Computed maximum gap near the Fermi level, distance to the site's neighbours and change in volume per atom of selected point defects in crystals that contain phosphorus

We calculated the maximum gap near the Fermi level, distance to the site's neighbours and change in volume per atom of 8 point defects in crystals that contain phosphorus with LDA in GPAW, and the table summarizes the results.

```
crystal,crystal structure,defect,max. gap near the Fermi level (eV),mean distance to neighbours (Å),change in volume (%)
GaAlP2,Cm,25% Zn,1.3,2.3161,-0.9
Al4GaP5,I-4,"Ge-doped, cell of 30 atoms",1.1,2.4215,1.0
AlP,zinc blende,"Ge-doped, cell of 32 atoms",1.1,2.4204,0.9
GaP,I-4m2,"6.25% Sn, +2.4% biaxial strain in the (001) plane",0.9,2.5205,0.4
Ga2AsP,P-4m2,5% Hg,0.9,2.5107,0.7
Ga3As2P,Imm2,"S-doped, cell of 30 atoms",0.7,2.4424,1.2
NaGe3P3,Pmc2_1,"Sr-doped, cell of 28 atoms",0.6,3.0568,0.9
Ga4As3P,P-43m,"S-doped, cell of 32 atoms",0.6,2.4547,1.0
```

With distances to the site's neighbours of 2.4204 Å and 2.4424 Å, Ge-doped AlP and S-doped Ga3As2P are hardly different in this respect. Their maximum gaps near the Fermi level, 1.1 eV and 0.7 eV, are clearly apart. Crystals with a larger distance to the site's neighbours mostly have a smaller maximum gap near the Fermi level, though this is a tendency and not a strict rule. GaP with 6.25% Sn and S-doped Ga4As3P go against this trend. GaP with 6.25% Sn has the larger distance to the site's neighbours of the two (2.5205 Å against 2.4547 Å), yet its maximum gap near the Fermi level (0.9 eV) is larger than that of S-doped Ga4As3P (0.6 eV). Of the crystals in the table, 3 contain aluminium. Their mean maximum gap near the Fermi level is 1.2 eV, while the others average 0.7 eV.